The following table holds calculated ionisation energy, band gap and electron affinity for 8 films with (110) faces. CP2K 2026.2 was used with LDA for all of them. These calculations start from structures relaxed with HSE06.

| crystal | crystal structure | film | ionisation energy (eV) | band gap (eV) | electron affinity (eV) |
|---|---|---|---|---|---|
| La2SeNF(110) | C2/m | 11.4 Å | 4.710 | 1.9 | 2.8 |
| Bi2SeO6(110) | Ccce | 5.3 Å | 6.697 | 3.0 | 3.7 |
| HC2N3(110) | Cmc2_1 | 7.7 Å | 6.960 | 3.1 | 3.8 |
| GeSn4Te5(110) | I4 | 13.9 Å | 4.782 | 0.9 | 3.9 |
| MgHgTe2(110) | I-42d | 6.8 Å | 5.496 | 1.5 | 4.0 |
| HgZnTe2(110) | I-42d | 8.9 Å | 5.219 | 1.2 | 4.0 |
| GaAlSb2(110) | I-42d | 13.0 Å | 4.812 | 0.6 | 4.2 |
| SnO2(110) | Pbcn | 11.0 Å | 7.501 | 1.0 | 6.5 |

The electron affinity and the band gap tend to move in opposite directions. There may be exceptions. Compare HC2N3(110) with La2SeNF(110). HC2N3(110) has an electron affinity of 3.8 eV, La2SeNF(110) one of 2.8 eV. Still, HC2N3(110) has a larger band gap, with 3.1 eV against 1.9 eV.